**Data on magnetocrystalline anisotropy energy and mean nearest-neighbour distance for crystals that contain germanium**

Calculations with PBEsol in VASP 6.6.1 gave the magnetocrystalline anisotropy energy and mean nearest-neighbour distance shown here for 12 crystals that contain germanium. The mean atomic mass follows directly from the formula of each crystal and is not a result of the calculations.

| crystal | structure | magnetic anisotropy, positive for an easy axis (meV/atom) | mean atomic mass (u) | mean nearest-neighbour distance (Å) |
|---|---|---|---|---|
| MnNiGe | P6_3/mmc | 0.018 | 62.1 | 2.404 |
| MnCrGe | P6_3/mmc | 0.015 | 59.9 | 2.392 |
| Fe6SiGeB | P-6 | 0.008 | 49.6 | 2.241 |
| Fe6Ge2B | P-62m | 0.007 | 54.6 | 2.249 |
| Mn2AlCo4Ge | P4/mmm | 0.002 | 55.7 | 2.438 |
| CrCo2Ge | Heusler | 0.000 | 60.6 | 2.450 |
| Fe2CoGe | F-43m | 0.000 | 60.8 | 2.439 |
| MnCo2Ge | Heusler | 0.000 | 61.4 | 2.448 |
| Al3Co4Ge | Pmmm | −0.001 | 48.7 | 2.426 |
| Fe3Ge | P6_3/mmc | −0.010 | 60.0 | 2.480 |
| MnRuGe | P6_3/mmc | −0.049 | 76.2 | 2.479 |
| FeGe2 | I4/mcm | −0.142 | 67.0 | 2.486 |

The magnetocrystalline anisotropy energy is highest for MnNiGe (0.018 meV/atom) and lowest for FeGe2 (−0.142 meV/atom). Crystals with a larger mean nearest-neighbour distance tend to have a lower magnetocrystalline anisotropy energy. The tendency does not hold in every case. Compare MnNiGe and Fe6SiGeB: the former has the larger mean nearest-neighbour distance (2.404 Å against 2.241 Å), but its magnetocrystalline anisotropy energy is higher (0.018 meV/atom against 0.008 meV/atom). Fe3Ge and FeGe2 have nearly the same mean nearest-neighbour distance (2.480 Å and 2.486 Å), but their magnetocrystalline anisotropy energy differs clearly: −0.010 meV/atom and −0.142 meV/atom.